Here are 12 crystals with the zinc-blende structure with their lattice parameter a, static permittivity, band gap and electronic permittivity. Every value was computed with LDA, and the runs were done in VASP.

```
crystal  a (Å)  static relative permittivity  band gap (eV)  electronic relative permittivity
LiF       4.21                          4.03           7.93                               1.9
MgSe      5.88                          7.10           2.56                               4.8
AlN       4.35                          8.28           3.23                               4.5
BeTe      5.57                          8.39           1.78                               7.5
ZnS       5.31                          8.75           2.13                               6.1
BP        4.50                          9.30           1.16                               9.2
GaN       4.46                         10.01           1.94                               5.7
AlP       5.44                         10.47           1.43                               8.3
AlAs      5.64                         11.42           1.32                               9.5
BSb       5.20                         11.66           0.70                              10.9
GaP       5.39                         12.46           1.40                              10.6
AlSb      6.13                         13.14           1.11                              11.9
```

The electronic permittivity and the band gap pull in opposite directions. A higher electronic permittivity usually means a smaller band gap. An exception to this trend shows up with GaP and BP. Although GaP has the higher electronic permittivity of the two (10.6 against 9.2), its band gap is larger, at 1.40 eV against 1.16 eV.